## Results for crystals of three elements: mean nearest-neighbour distance, linear thermal expansion coefficient at 300 K and Grüneisen parameter

We calculate mean nearest-neighbour distance, linear thermal expansion coefficient at 300 K and Grüneisen parameter for 12 crystals of three elements with PET-OMAD-S, running UPET, and list the results below.

| crystal | structure | mean nearest-neighbour distance (Å) | linear thermal expansion at 300 K (×10⁻⁶/K) | Grüneisen parameter at 300 K |
|---|---|---|---|---|
| MgCd2S3 | Imm2 | 2.4697 | 3.81 | 0.423 |
| ZnCdTe2 | R3m | 2.6803 | 6.91 | 0.676 |
| PdAsS | P2_13 | 2.3564 | 8.79 | 1.316 |
| Sc3PbC | Pm-3m | 2.4392 | 9.32 | 1.380 |
| Li2MgIn | Heusler | 2.8750 | 30.59 | 1.448 |
| Mg4SiSn | P4/mmm | 2.7980 | 17.65 | 1.494 |
| Sc3InO | Pm-3m | 2.3770 | 10.85 | 1.506 |
| LiAl2Ru | Heusler | 2.5858 | 11.84 | 1.565 |
| Y4PS3 | Pm-3m | 2.7472 | 11.64 | 1.744 |
| Ni3PtSi8 | Pm-3m | 2.3616 | 10.24 | 1.766 |
| CaMg3S4 | Pm-3m | 2.6579 | 16.47 | 1.811 |
| Sr4Te3Se | Pm-3m | 3.2550 | 19.66 | 1.904 |

The table shows the mean nearest-neighbour distance mostly following the linear thermal expansion coefficient at 300 K: larger linear thermal expansion coefficient at 300 K, larger mean nearest-neighbour distance. Sc3InO and ZnCdTe2 do not fit the tendency. With the larger linear thermal expansion coefficient at 300 K (10.85 ×10⁻⁶/K against 6.91 ×10⁻⁶/K), Sc3InO still has the smaller mean nearest-neighbour distance (2.3770 Å against 2.6803 Å). The mean nearest-neighbour distance spans from 2.3564 Å for PdAsS to 3.2550 Å for Sr4Te3Se.